## Computed mean nearest-neighbour distance and degree of spin polarisation near the Fermi level for crystals that contain tellurium

For 16 crystals that contain tellurium, the mean nearest-neighbour distance and degree of spin polarisation near the Fermi level were calculated with r2SCAN, using VASP 6.6.1, and are collected in the table.

\begin{tabular}{lrrr}
\hline
crystal & structure & mean nearest-neighbour distance (Å) & degree of spin polarisation (\%) \\
\hline
Fe3TeO6 & R3 & 1.99 & 13 \\
CoPb2TeO6 & Fm-3m & 2.11 & 100 \\
Sm2TeO2 & I4/mmm & 2.55 & 88 \\
CoCu2GeTe4 & I-42m & 2.57 & 19 \\
MnCu2SnTe4 & I-42m & 2.63 & 1 \\
CrCdTe2 & R3m & 2.75 & 100 \\
FePdTe2 & P-3m1 & 2.77 & 22 \\
Cr2SbTe & P-6m2 & 2.80 & 93 \\
CrTe & rock salt & 2.87 & 100 \\
CrTe & NiAs type & 2.88 & 100 \\
MnCrTe2 & P4/mmm & 2.90 & 92 \\
MnCdTe2 & P-3m1 & 2.97 & 92 \\
Eu2HgTe2Se & I4/mmm & 3.06 & 89 \\
HoTe & rock salt & 3.10 & 85 \\
TbTe & rock salt & 3.13 & 89 \\
NdTe & rock salt & 3.22 & 86 \\
\hline
\end{tabular}

Values of mean nearest-neighbour distance of 2.55 Å for Sm2TeO2 and 3.13 Å for TbTe are found, despite nearly equal values of degree of spin polarisation near the Fermi level of 88 % and 89 %. No consistent tendency links the mean nearest-neighbour distance to the degree of spin polarisation near the Fermi level among the listed crystals. A mean degree of spin polarisation near the Fermi level of 97 % is found for the 5 crystals that contain chromium. For the others, the mean is 62 %.